### Linear thermal expansion coefficient at 300 K, entropy at 298 K and transverse speed of sound of crystals that contain tantalum

All values in the table are calculated results: the linear thermal expansion coefficient at 300 K, entropy at 298 K and transverse speed of sound of 8 crystals that contain tantalum, obtained with PET-OMAD-S in UPET 0.3.1.

| crystal | structure | linear thermal expansion at 300 K (×10⁻⁶/K) | entropy at 298 K (J/(K·mol of atoms)) | transverse speed of sound (km/s) |
|---|---|---|---|---|
| Hf3TaC4 | Pm-3m | 6 | 20.22 | 3.58 |
| Ta3NbC4 | Pm-3m | 6 | 22.44 | 3.39 |
| Zr3TaC4 | Pm-3m | 7 | 17.51 | 4.31 |
| Ta2Si | I4/mcm | 8 | 31.47 | 2.58 |
| Ti3TaC4 | Pm-3m | 7 | 14.48 | 4.77 |
| Hf3TaB8 | P6/mmm | 7 | 15.30 | 4.20 |
| TaSiGe | P4/nmm | 8 | 28.33 | 3.04 |
| Ta2PbO6 | P-31m | 7 | 24.99 | 2.22 |

The entropy at 298 K ranges from 14.48 J/(K·mol of atoms) for Ti3TaC4 up to 31.47 J/(K·mol of atoms) for Ta2Si. In general, the transverse speed of sound goes down as the entropy at 298 K goes up, although not in every case. This does not hold for Zr3TaC4 and Hf3TaB8, though: the entropy at 298 K of Zr3TaC4 is higher (17.51 J/(K·mol of atoms) compared with 15.30 J/(K·mol of atoms)), yet its transverse speed of sound is higher than that of Hf3TaB8 (4.31 km/s compared with 4.20 km/s). We split the table into the 4 crystals that contain carbon and the others. The mean entropy at 298 K is 18.66 J/(K·mol of atoms) for the first group and 25.02 J/(K·mol of atoms) for the second.